Crystals with the fluorite structure: density, longitudinal speed of sound and lattice parameter a

For 13 crystals with the fluorite structure, the density, longitudinal speed of sound and lattice parameter a were calculated with MACE-MPA-0 using MACE. The results are collected in the following table.

```
crystal  density (g/cm³)  longitudinal speed of sound (km/s)   a (Å)
SrCl2                3.0                                4.26  7.0292
SrBr2                4.0                                3.12  7.4410
SrI2                 4.3                                2.65  8.0505
BaF2                 4.7                                4.30  6.3018
VH2                  4.7                                7.96  4.2122
NiSi2                4.7                                6.98  5.4470
CoSi2                4.9                                7.69  5.3786
CrH2                 5.2                                6.21  4.1062
ZrO2                 6.0                                7.55  5.1581
CdF2                 6.0                                4.43  5.4929
NbO2                 6.4                                7.47  5.0534
TbH2                 7.5                                4.80  5.2285
AuO2                11.9                                4.98  5.0439
```

The highest longitudinal speed of sound in the table belongs to VH2 (7.96 km/s), whereas the lowest longitudinal speed of sound is found for SrI2 (2.65 km/s). In general, the lattice parameter a is smaller where the longitudinal speed of sound is higher. The trend does not hold for all pairs. The longitudinal speed of sound of CoSi2 is higher than that of CrH2 (7.69 km/s against 6.21 km/s), but its lattice parameter a is larger (5.3786 Å against 4.1062 Å). Taken as a group, the 3 crystals that contain strontium have a mean longitudinal speed of sound of 3.34 km/s, against 6.24 km/s for the rest of the table.